The formation energy and volume per atom of crystals that contain silicon

Here we look at 17 crystals that contain silicon. Their formation energy and volume per atom were calculated with SevenNet-0 in SevenNet and are given in the table. The mean atomic mass comes straight from the formula. It is not an output of the calculations. These results say nothing about whether each crystal can be made. A few of them are known only on paper.

```
crystal             formation energy (eV/atom)  mean atomic mass (u)  volume per atom (Å³)
SiGeSnPb (P-4m2)                        0.2675                106.66                30.652
SiSn (R3m)                              0.1641                 73.40                27.715
TiSiO4 (Cmc2_1)                        -2.9599                 23.32                20.900
HfTiIn2Si2 (P-3m1)                     -0.0061                 85.36                18.791
Sc5Zr3Si8 (C2)                         -0.8731                 45.20                17.974
SiGeSnO6 (P2)                          -1.9156                 35.05                17.598
Zr2TaWSi4 (Pm)                         -0.6534                 82.45                16.207
PtIrSiGe (Pmn2_1)                      -0.5888                122.00                15.626
ZrSiN2O (Cm)                           -1.7177                 32.66                14.595
ZnCuSi (P-62m)                          0.0464                 52.34                14.481
Na8TiSiO8 (P1)                         -2.1319                 21.55                13.891
CaAg2SiO4 (I-42m)                      -1.8110                 43.49                13.820
CoPtRu2Si4 (Pm)                        -0.6506                 71.06                13.502
Ni2PtRuSi4 (Pm)                        -0.5992                 65.73                13.399
NiSi2 (fluorite)                       -0.3747                 38.29                13.396
TiSiPb2O6 (P4/mmm)                     -2.0793                 58.63                11.588
Si3SnO8 (Imm2)                         -2.2856                 27.58                 9.131
```

A rough rule holds in this set. A higher mean atomic mass tends to come with a higher formation energy. Treat it as a tendency only. Not every pair follows the trend. For Zr2TaWSi4 the mean atomic mass is 82.45 u and the formation energy is -0.6534 eV/atom. For ZnCuSi they are 52.34 u and 0.0464 eV/atom. So Zr2TaWSi4 has the higher mean atomic mass, but its formation energy is lower. We see the same kind of exception for PtIrSiGe and SiSn. The mean atomic mass is higher for PtIrSiGe (122.00 u) than for SiSn (73.40 u). The formation energy does not follow. It is lower for PtIrSiGe (-0.5888 eV/atom) than for SiSn (0.1641 eV/atom). In this set, SiGeSnPb has the highest formation energy: 0.2675 eV/atom. TiSiO4 lies at the other end, with -2.9599 eV/atom. Now group the crystals. Take the 7 that contain oxygen. Their formation energy averages -2.1287 eV/atom. For the rest, the average is -0.3268 eV/atom.